Values of band gap, ionisation energy and electron affinity calculated for films with (010) faces that contain carbon

We calculated the band gap, ionisation energy and electron affinity of 17 films with (010) faces that contain carbon with PBE in Quantum ESPRESSO 7.5 and list the results below.

| crystal | crystal structure | film | band gap (eV) | ionisation energy (eV) | electron affinity (eV) |
|---|---|---|---|---|---|
| Si2TeC2O7(010) | – | 8 Å, Te at the surface | 1.6 | 5.30 | 3.73 |
| Si4GeC3(010) | Cm | 6.4 Å | 0.7 | 4.88 | 4.22 |
| Si4GeC(010) | Cm | 3.6 Å | 0.9 | 5.10 | 4.24 |
| Si2SeC2O7(010) | – | 8 Å, Se at the surface | 2.3 | 5.97 | 3.65 |
| BaCSNCl(010) | P2_1/m | 9.3 Å | 4.0 | 5.78 | 1.74 |
| HfTi2Si3C6(010) | Cm | 9.7 Å | 0.7 | 4.31 | 3.64 |
| PbCO3(010) | Pnma | 5.2 Å | 3.8 | 6.57 | 2.81 |
| ZrSiC2(010) | Pmc2_1 | 6.2 Å | 0.3 | 3.74 | 3.46 |
| Si6GeC(010) | Cm | 3.7 Å | 0.7 | 5.05 | 4.35 |
| Si2GeSnC2(010) | Cm | 3.5 Å | 1.3 | 4.98 | 3.68 |
| Al2CO(010) | Ima2 | 7.8 Å | 0.6 | 4.19 | 3.61 |
| SrCO3(010) | Pnma | 10.3 Å | 3.6 | 5.97 | 2.34 |
| Si2GeC5(010) | Cm | 6.0 Å | 0.4 | 5.14 | 4.72 |
| SiCO4(010) | – | 8 Å, O at the surface | 5.6 | 8.51 | 2.93 |
| CaMgC4(010) | Cm | 3.7 Å | 3.2 | 6.72 | 3.49 |
| LiBC5(010) | Amm2 | 11.5 Å | 0.3 | 5.22 | 4.94 |
| Si2Ge2SnC(010) | Cm | 7.4 Å | 0.3 | 4.58 | 4.28 |

LiBC5(010) has the largest electron affinity in the table, at 4.94 eV, and BaCSNCl(010) the smallest, at 1.74 eV. Crystals with a larger band gap tend to have a smaller electron affinity. One departure from this trend concerns Si4GeC(010) and ZrSiC2(010). Although the band gap of Si4GeC(010) is larger (0.9 eV versus 0.3 eV), its electron affinity is larger (4.24 eV versus 3.46 eV).